Table of crystals of four elements with computed minimum direct gaps

Here we have 7 crystals of four elements. Their minimum direct gaps were computed with RPBE+D3, using VASP. For the structures, we relied on a prior relaxation with PBE+D3(BJ). The mean atomic mass column is not a result of the calculations but follows from the formula.

| crystal | mean atomic mass (u) | minimum direct gap (eV) |
|---|---|---|
| Al6TeSe2S3 (Cm) | 45 | 1.5 |
| MgCdBr2Cl2 (Cm) | 61 | 3.7 |
| Ga6TeSe2S3 (Cm) | 67 | 1.1 |
| Bi2Sb2Te3Se3 (Cm) | 128 | 0.3 |
| Ga2In2Se3S (P3m1) | 80 | 0.7 |
| Ga6In2Se5S3 (P3m1) | 71 | 0.9 |
| In6TeSe2S3 (Cm) | 89 | 0.5 |

The largest minimum direct gap in the table belongs to MgCdBr2Cl2 (3.7 eV), the smallest to Bi2Sb2Te3Se3 (0.3 eV). If you compare crystals two at a time, the one with the larger minimum direct gap mostly has the lower mean atomic mass. The tendency does not hold for MgCdBr2Cl2 compared with Al6TeSe2S3. Although the minimum direct gap of MgCdBr2Cl2 is larger, at 3.7 eV against 1.5 eV, its mean atomic mass of 61 u is higher than the 45 u of Al6TeSe2S3. Here the minimum direct gap decreases step by step as one element moves down its group: Al6TeSe2S3 1.5 eV, Ga6TeSe2S3 1.1 eV, In6TeSe2S3 0.5 eV.

Not every crystal in this list is known to be makeable, and some exist only on paper. Calculations of this kind cannot settle that.